Each of the 11 nickel-doped crystals in the table has been treated with PBEsol in the unnamed plane-wave code, and the change in volume per atom, density of states near the Fermi level and substitution energy given there are the results of these calculations.

| crystal | crystal structure | defect | change in volume (%) | DOS within 0.4 eV of the Fermi level (states/eV per atom) | substitution energy (eV) |
|---|---|---|---|---|---|
| Ti | hcp | Ni-doped, cell of 36 atoms | -1.323 | 1.3 | -0.099 |
| Ru6WMo | P-6m2 | Ni-doped, cell of 24 atoms | -0.776 | 0.9 | -0.104 |
| Fe2Co3Ge | P-3m1 | Ni-doped, cell of 36 atoms | -0.544 | 0.9 | -0.027 |
| TaAlCo2 | Heusler | Ni-doped, cell of 32 atoms | -0.013 | 0.6 | 0.153 |
| In | I4/mmm | Ni-doped, cell of 32 atoms | -1.560 | 0.5 | 0.691 |
| PtSn2 | fluorite | Ni-doped, cell of 24 atoms | -1.365 | 0.4 | 0.832 |
| CuSn | NiAs type | Ni-doped, cell of 32 atoms | -0.771 | 0.3 | -0.570 |
| W4Si7Ge | Amm2 | Ni-doped, cell of 36 atoms | -0.137 | 0.3 | 1.277 |
| CaSi2 | R-3m | Ni-doped, −1.2% biaxial strain in the (0001) plane, cell of 48 atoms | -0.315 | 0.3 | 1.115 |
| AlPd | P2_13 | Ni-doped, cell of 32 atoms | -0.896 | 0.3 | 0.755 |
| NbN | WC type | Ni-doped, cell of 36 atoms | -0.746 | 0.2 | 3.509 |

Broadly speaking, substitution energy and density of states near the Fermi level move in opposite directions: the crystals whose substitution energy is higher mostly show a lower density of states near the Fermi level. The tendency is not without exceptions. Thus Ni-doped TaAlCo2 has a higher substitution energy than Ni-doped CuSn (0.153 eV against -0.570 eV), yet its density of states near the Fermi level is higher: 0.6 states/eV per atom compared with 0.3 states/eV per atom. The highest density of states near the Fermi level in the table, 1.3 states/eV per atom, belongs to Ni-doped Ti, whereas Ni-doped NbN has the lowest, 0.2 states/eV per atom.